### Mean nearest-neighbour distance, band gap, ionisation energy and in-plane Young's modulus of sheets that contain magnesium

For 9 sheets that contain magnesium, the mean nearest-neighbour distance, band gap, ionisation energy and in-plane Young's modulus shown below come from calculations with PBEsol, run in VASP.

```
crystal	mean nearest-neighbour distance (Å)	band gap (eV)	ionisation energy (eV)	in-plane Young's modulus (N/m)
MgAl2S4	2.26	2.010	5.3	109.25
MgTiO3	1.91	3.491	5.2	104.06
MgAl2Se4	2.40	1.278	4.9	92.50
MgIn2Se4	2.57	0.741	5.3	67.90
Mg3BrCl5	2.51	5.649	7.9	36.92
Mg3Br4Cl2	2.57	5.144	7.5	34.69
Mg3Br5Cl	2.60	4.897	7.3	34.08
Mg2BrCl3	2.48	3.555	6.6	31.09
Mg2Br3Cl	2.58	3.467	6.6	28.50
```

Mg3BrCl5 tops the list for ionisation energy with 7.9 eV, while MgAl2Se4 comes last with 4.9 eV. As a rule, band gap and ionisation energy rise together in this table. Not every pair fits. With a band gap of 3.491 eV, MgTiO3 is ahead of MgAl2S4 at 2.010 eV, but its ionisation energy of 5.2 eV is lower than the 5.3 eV of MgAl2S4. MgTiO3 and Mg2BrCl3 have nearly the same band gap, 3.491 eV and 3.555 eV, but clearly different ionisation energies: 5.2 eV and 6.6 eV.